# Copper vacancies compared by maximum shift of a host atom and outward shift of the neighbours

This table covers 12 copper vacancies. Their maximum shift of a host atom and outward shift of the neighbours were calculated in LAMMPS at the EAM level.

| crystal | crystal structure | defect | max. shift of a host atom (Å) | mean outward shift of neighbours (Å) |
|---|---|---|---|---|
| MgCu2 | cubic Laves | Cu vacancy, cell of 23 atoms | 0.048 | −0.04 |
| CoCuAg2 | Cm | Cu vacancy (next to 5 Ag, 2 Co and 5 Cu), cell of 23 atoms | 0.140 | −0.04 |
| AlCu6Ag7 | Pm | Cu vacancy (site 6 of 6), cell of 27 atoms | 0.083 | −0.02 |
| AlCu3 | P2_1/m | Cu vacancy (next to 1 Al and 11 Cu), cell of 31 atoms | 0.054 | −0.02 |
| Cu | fcc | Cu vacancy, cell of 26 atoms | 0.016 | −0.02 |
| Al3Cu | C2/m | Cu vacancy, cell of 47 atoms | 0.061 | −0.01 |
| Cu3Au | Cu3Au type | Cu vacancy, cell of 31 atoms | 0.097 | −0.01 |
| Cu3Ag | Cu3Au type | Cu vacancy, cell of 31 atoms | 0.162 | −0.01 |
| AlCu | P4/mmm | Cu vacancy, +1.5% biaxial strain in the (001) plane, cell of 31 atoms | 0.049 | −0.01 |
| CuAu3 | Cu3Au type | Cu vacancy, cell of 31 atoms | 0.008 | −0.01 |
| Al7Cu | C2/m | Cu vacancy, cell of 31 atoms | 0.089 | 0.00 |
| ZrCu5 | F-43m | Cu vacancy (16-fold site), cell of 23 atoms | 0.028 | 0.02 |

No clear link between outward shift of the neighbours and maximum shift of a host atom appears in these data. Averaged over the 3 entries that contain silver, the maximum shift of a host atom is 0.128 Å. For the rest it is 0.050 Å. The largest maximum shift of a host atom in the table belongs to the Cu vacancy in Cu3Ag (0.162 Å), the smallest to the Cu vacancy in CuAu3 (0.008 Å).